The following table contains calculated values of defect formation energy, outward shift of the neighbours and maximum shift of a host atom for 12 point defects in crystals that contain nitrogen. The calculations were carried out in MACE with MACE-MPA-0.

| crystal | crystal structure | defect | defect formation energy (eV) | mean outward shift of neighbours (Å) | max. shift of a host atom (Å) |
|---|---|---|---|---|---|
| Al5In3N8 | P3m1 | N vacancy (site 2 of 8), cell of 47 atoms | -0.1 | -0.161 | 0.206 |
| Si2GeN4 | P2_1/m | Si-on-Ge antisite, cell of 28 atoms | -2.4 | -0.076 | 0.082 |
| TaWN2 | P-6m2 | N vacancy, cell of 35 atoms | 2.2 | -0.045 | 0.065 |
| ZrHf2Sn3N8 | P1 | Zr-on-Sn antisite (site 2 of 3), cell of 28 atoms | -3.7 | 0.004 | 0.071 |
| NbMoN2 | P6_3/mmc | Nb-on-Mo antisite, cell of 32 atoms | -1.2 | 0.018 | 0.023 |
| Y2Sc3InN6 | Pm | N vacancy (site 6 of 6), cell of 35 atoms | 2.4 | 0.035 | 0.121 |
| Sr2LiCoN2 | P4_2/mnm | Li-on-Co antisite, cell of 24 atoms | 0.0 | 0.052 | 0.094 |
| ZrTi5N6 | C2/m | N vacancy (next to 6 Ti), cell of 23 atoms | 2.6 | 0.071 | 0.084 |
| SiGe3Sn2N8 | R-3m | N vacancy (next to 2 Ge, 1 Si and 1 Sn), cell of 27 atoms | 0.9 | 0.080 | 0.256 |
| YScAl2N4 | R-3m | Sc vacancy, cell of 31 atoms | 6.8 | 0.096 | 0.102 |
| Zr2CN | P-3m1 | Zr vacancy (next to 3 C and 3 N), cell of 35 atoms | 5.6 | 0.135 | 0.154 |
| GaInN2 | P3m1 | Ga vacancy (site 3 of 3), cell of 35 atoms | 6.1 | 0.383 | 0.472 |

In general, the defect formation energy tends to be higher where the outward shift of the neighbours is larger. This is a tendency, not a strict rule. The trend does not hold everywhere. Compared with the N vacancy in Al5In3N8, the Zr-on-Sn antisite in ZrHf2Sn3N8 has a larger outward shift of the neighbours (0.004 Å against -0.161 Å), but its defect formation energy is lower (-3.7 eV against -0.1 eV). Here the defects carry no charge. Atoms are taken from or given to the pure elements when the energies are calculated.